For 9 crystals of three elements, the table gives the mean nearest-neighbour distance and minimum direct gap as calculated with PBE in SIESTA. The mean atomic mass is not a calculated result but follows from the formula.

| crystal | structure | mean atomic mass (u) | mean nearest-neighbour distance (Å) | minimum direct gap (eV) |
|---|---|---|---|---|
| Zr3Si3N8 | Pm | 33.57 | 1.86 | 1.9 |
| NaAsF6 | R-3 | 26.49 | 1.87 | 4.5 |
| LiTaF6 | R-3 | 37.73 | 1.94 | 6.3 |
| LiTaO3 | Pnma | 47.18 | 1.94 | 2.5 |
| ZrTiO4 | P2/c | 33.85 | 1.96 | 2.8 |
| CaZnO2 | P3m1 | 34.36 | 2.06 | 1.8 |
| La2Hf2O7 | Fd-3m | 67.89 | 2.17 | 4.3 |
| Sc3InN4 | C2/m | 38.21 | 2.24 | 1.5 |
| Rb5CuSe3 | P-62m | 80.87 | 3.01 | 0.6 |

In most cases, a crystal with a higher mean atomic mass also has a larger mean nearest-neighbour distance. Compare LiTaO3 and CaZnO2: the mean atomic mass of LiTaO3 is higher (47.18 u against 34.36 u), but its mean nearest-neighbour distance is smaller (1.94 Å against 2.06 Å). The largest mean nearest-neighbour distance belongs to Rb5CuSe3 at 3.01 Å, the smallest mean nearest-neighbour distance to Zr3Si3N8 at 1.86 Å.